Values of densities of states near the Fermi level for 6 crystals that contain molybdenum. They were calculated in FLEUR MaX-R8.1 with LDA. The crystal structures come from an earlier relaxation with r2SCAN. Mean atomic mass does not depend on the calculations. The formula fixes it.

\begin{tabular}{lrrr}
\hline
crystal & structure & DOS within 0.2 eV of the Fermi level (states/eV per atom) & mean atomic mass (u) \\
\hline
NbMo & Cmm2 & 0.658 & 94 \\
Co3IrMo4 & Pmm2 & 0.945 & 94 \\
Al3NiPtMo & Amm2 & 0.648 & 72 \\
W2MoSi6 & I4/mmm & 0.088 & 70 \\
WMo2C3 & P-6m2 & 0.201 & 69 \\
Ti2MoSi4Ge2 & C222 & 0.308 & 50 \\
\hline
\end{tabular}

There is a tendency here. Crystals with a higher mean atomic mass usually have a higher density of states near the Fermi level. W2MoSi6 goes against this: its mean atomic mass is higher than that of Ti2MoSi4Ge2 (70 u against 50 u), yet its density of states near the Fermi level is lower (0.088 states/eV per atom against 0.308 states/eV per atom). The highest density of states near the Fermi level is that of Co3IrMo4, at 0.945 states/eV per atom. The lowest density of states near the Fermi level is that of W2MoSi6, at 0.088 states/eV per atom.